## Minimum direct gap and electron affinity for a set of films with (10-10) faces

All values in the table are calculated. They cover the minimum direct gap and electron affinity of 12 films with (10-10) faces and come from HSE06 runs in the unnamed plane-wave code. All structures were relaxed with PBEsol before these calculations.

| crystal | crystal structure | film | minimum direct gap (eV) | electron affinity (eV) |
|---|---|---|---|---|
| Sc2InN3(10-10) | P-3m1 | 8.4 Å | 0.84 | 3.22 |
| SiC(10-10) | wurtzite | 13.3 Å, H-capped | 3.97 | 1.99 |
| ScGaN2(10-10) | R-3m | 5.4 Å | 1.78 | 2.15 |
| In6PN5(10-10) | P31m | 10.9 Å | 1.19 | 4.26 |
| Sr3P2(10-10) | P-3m1 | 13.2 Å | 0.37 | 3.29 |
| Al4As3N(10-10) | – | 14 Å, N at the surface | 1.63 | 3.51 |
| Al4SbAs3(10-10) | – | 14 Å, Sb at the surface | 1.40 | 3.61 |
| CdO(10-10) | wurtzite | 15.7 Å | 1.18 | 5.20 |
| AlAs(10-10) | – | 14 Å, As at the surface | 2.32 | 3.70 |
| ScInN2(10-10) | R-3m | 3.8 Å | 1.24 | 3.58 |
| ZnSnF6(10-10) | R-3 | 7.6 Å | 4.29 | 5.77 |
| Al4As3P(10-10) | – | 14 Å, P at the surface | 2.43 | 3.72 |

Across these crystals, the electron affinity shows no clear trend with the minimum direct gap. The largest electron affinity belongs to ZnSnF6(10-10) (5.77 eV), the smallest electron affinity to SiC(10-10) (1.99 eV).